Below you'll find 12 point defects in crystals that contain lanthanum with their defect formation energy and maximum shift of a host atom. These are calculated values. The method was r2SCAN, run in the unnamed plane-wave code.

| crystal | crystal structure | defect | defect formation energy (eV) | max. shift of a host atom (Å) |
|---|---|---|---|---|
| La2MgZn3Al4 | P-4m2 | Mg-on-Al antisite (site 2 of 3), cell of 30 atoms | 0.4 | 0.07 |
| LaPd2Ge2 | I4/mmm | Pd vacancy, cell of 24 atoms | 1.5 | 0.07 |
| LiLaIn6 | P4/mmm | La-on-Li antisite, cell of 32 atoms | −1.3 | 0.13 |
| LaS | rock salt | S vacancy, cell of 31 atoms | 5.3 | 0.04 |
| La2Lu2Y2O9 | P3m1 | Lu-on-Y antisite (site 1 of 2), cell of 45 atoms | 0.2 | 0.12 |
| La2Al2GaAs | Imm2 | La-on-Ga antisite, cell of 30 atoms | 3.7 | 0.40 |
| LaGa3Pd2 | P6/mmm | Ga-on-Pd antisite, cell of 36 atoms | 1.1 | 0.05 |
| LaCu2Ge2 | I4/mmm | Ge vacancy, cell of 24 atoms | 2.3 | 0.16 |
| La3AlO | Pm-3m | H interstitial, cell of 41 atoms | −0.2 | 0.11 |
| LaRu2As2 | I4/mmm | La-on-Ru antisite, cell of 25 atoms | 2.0 | 0.37 |
| LaMgGa | P-62m | Mg vacancy, cell of 26 atoms | 1.5 | 0.18 |
| LaIr3Ge2 | P6/mmm | Ge vacancy, cell of 35 atoms | 2.2 | 0.11 |

The maximum shift of a host atom of the La-on-Ga antisite in La2Al2GaAs is the largest here, 0.40 Å. The maximum shift of a host atom of the S vacancy in LaS is the smallest, 0.04 Å. Defect formation energy and maximum shift of a host atom don't seem to be related here in any clear way.